The values of volume per atom and density shown here for 9 crystals of space group Cm that contain sulfur come from PBE+D3(BJ) calculations carried out in VASP. Unlike the other columns, the mean atomic mass comes straight from the formula rather than from the calculations.

| crystal | volume per atom (Å³) | mean atomic mass (u) | density (g/cm³) |
|---|---|---|---|
| ZrNbMo4S12 | 17.79 | 52.9 | 4.9 |
| TiMo3Se2S6 | 17.71 | 57.2 | 5.4 |
| Zr2SeS3 | 22.33 | 59.6 | 4.4 |
| GeSnSe2S2 | 22.46 | 68.9 | 5.1 |
| Ga4Te3S3 | 24.41 | 75.8 | 5.2 |
| GeSn2Se4S2 | 23.39 | 76.7 | 5.4 |
| Ga3In3Se4S2 | 25.75 | 77.8 | 5.0 |
| Sn2TeSeS2 | 25.50 | 84.7 | 5.5 |
| BiSb3Te5S | 30.47 | 124.4 | 6.8 |

Of all the entries, BiSb3Te5S comes out with the largest volume per atom (30.47 Å³) and TiMo3Se2S6 with the smallest volume per atom (17.71 Å³). A larger volume per atom tends to go with a higher mean atomic mass, although not in every case. Comparing ZrNbMo4S12 and TiMo3Se2S6 shows an exception. The volume per atom is larger for ZrNbMo4S12 (17.79 Å³) than for TiMo3Se2S6 (17.71 Å³). The mean atomic mass, however, is lower for ZrNbMo4S12 (52.9 u) than for TiMo3Se2S6 (57.2 u). Taking only the 3 crystals that contain tellurium, the mean volume per atom is 26.79 Å³. For the others it is 21.57 Å³.